Each of the 14 films with (100) faces in this table comes with its band gap, ionisation energy and electron affinity, as calculated with PBEsol in GPAW with local orbitals.

\begin{tabular}{lrrrrr}
\hline
crystal & crystal structure & film & band gap (eV) & ionisation energy (eV) & electron affinity (eV) \\
\hline
In2BSb3(100) & Imm2 & 4.2 Å & 0.917 & 4.648 & 3.73 \\
NbCo2SbS2(100) & Pmn2\_1 & 3.6 Å & 0.202 & 4.734 & 4.53 \\
LiSbTe2(100) & P-42\_1m & 7.3 Å & 0.904 & 4.916 & 4.01 \\
Mg2Zn3Te5(100) & Imm2 & 8.8 Å & 2.120 & 5.476 & 3.36 \\
ZnO(100) & P4\_2/mnm & 5.5 Å & 1.409 & 5.527 & 4.12 \\
ScInO3(100) & C2/m & 23.0 Å & 2.026 & 6.239 & 4.21 \\
ZrGeO4(100) & C2/m & 16.9 Å & 3.202 & 6.737 & 3.54 \\
HfO2(100) & Pca2\_1 & 7.8 Å & 3.857 & 7.306 & 3.45 \\
ZrTiO4(100) & Pmn2\_1 & 7.8 Å & 3.700 & 7.373 & 3.67 \\
TiO2(100) & I4\_1/amd & 3.8 Å & 2.526 & 7.438 & 4.91 \\
ZrHfO4(100) & I-4m2 & 4.0 Å & 4.334 & 7.447 & 3.11 \\
HfTiO4(100) & C2/m & 12.1 Å & 2.979 & 7.467 & 4.49 \\
MgTa2O6(100) & P4\_2/mnm & 4.7 Å & 3.238 & 8.110 & 4.87 \\
SiO2(100) & Pna2\_1 & 5.1 Å & 6.187 & 8.177 & 1.99 \\
\hline
\end{tabular}

SiO2(100) has the highest ionisation energy in the table, at 8.177 eV, and In2BSb3(100) the lowest, at 4.648 eV. There is a clear tendency here for a larger band gap to come with a higher ionisation energy. Compare HfO2(100) with HfTiO4(100). HfO2(100) has a larger band gap, 3.857 eV against 2.979 eV, and still its ionisation energy, at 7.306 eV, is lower than that of HfTiO4(100), at 7.467 eV. A further case involves ZrGeO4(100) and TiO2(100): although ZrGeO4(100) has the larger band gap, 3.202 eV to the 2.526 eV of TiO2(100), the ionisation energy of ZrGeO4(100) is lower, 6.737 eV against 7.438 eV. On average, the ionisation energy is 4.766 eV for the 3 crystals that contain antimony and 7.027 eV for the others.